**Crystals that contain bromine: effective electron mass, minimum direct gap, density and mean nearest-neighbour distance**

Each row is one of 7 crystals that contain bromine. The columns give effective electron mass, minimum direct gap, density and mean nearest-neighbour distance. Every value was calculated with vdW-DF-cx, using SIESTA 5.4.2.

| crystal | structure | electron mass (mₑ) | minimum direct gap (eV) | density (g/cm³) | mean nearest-neighbour distance (Å) |
|---|---|---|---|---|---|
| Cs5Br2Cl3 | Cmmm | 0.34 | 5.10 | 4.4 | 3.5552 |
| K3LaBr6 | Fm-3m | 0.43 | 3.93 | 2.9 | 3.1789 |
| Li4AgBr5 | I4/mmm | 0.36 | 3.70 | 4.2 | 2.7238 |
| BiSbBr6 | C2 | 0.63 | 2.29 | 4.8 | 2.8572 |
| CsPbBr3 | cubic perovskite | 0.20 | 1.61 | 4.6 | 3.2051 |
| CdHgPBr | Pmm2 | 0.13 | 1.05 | 6.0 | 2.5570 |
| Mg2PBr | R3m | 0.19 | 0.49 | 2.4 | 2.5271 |

The trend is positive. A larger mean nearest-neighbour distance usually comes with a larger minimum direct gap. The trend fails for CsPbBr3 and Li4AgBr5. By mean nearest-neighbour distance, CsPbBr3 is ahead: 3.2051 Å against 2.7238 Å. By minimum direct gap, the result is smaller for CsPbBr3: 1.61 eV against 3.70 eV.

Cs5Br2Cl3 has the largest minimum direct gap in the table: 5.10 eV. Mg2PBr has the smallest: 0.49 eV. By mean nearest-neighbour distance, K3LaBr6 and CsPbBr3 are almost equal, at 3.1789 Å and 3.2051 Å. By minimum direct gap, they are not, at 3.93 eV and 1.61 eV.